I calculated the Debye temperature and longitudinal speed of sound of 9 crystals that contain lithium with PET-OMAD-S, using UPET 0.3.1, and the table lists the results.

| crystal | elastic Debye temperature (K) | longitudinal speed of sound (km/s) |
|---|---|---|
| Li2TiWO6 (R3) | 534 | 6.0 |
| LiSc3Pd4 (Im-3m) | 264 | 4.4 |
| Li4HI3 (Pm-3m) | 231 | 3.4 |
| Li2TiCu2S4 (Cm) | 333 | 4.9 |
| LiZnPTeSe3 (P1) | 178 | 2.9 |
| Li3As (P6_3/mmc) | 450 | 5.4 |
| Na2Li4HgPb (P4/mmm) | 173 | 2.6 |
| Li2WGeO6 (R-3) | 623 | 6.8 |
| LiAl2Rh (Heusler) | 463 | 6.1 |

Of the crystals listed, Li2WGeO6 has the highest longitudinal speed of sound, 6.8 km/s, and Na2Li4HgPb the lowest, 2.6 km/s. On the whole, the longitudinal speed of sound is higher where the Debye temperature is higher. Li2TiWO6 has a higher Debye temperature than LiAl2Rh (534 K against 463 K), yet its longitudinal speed of sound is lower: 6.0 km/s against 6.1 km/s.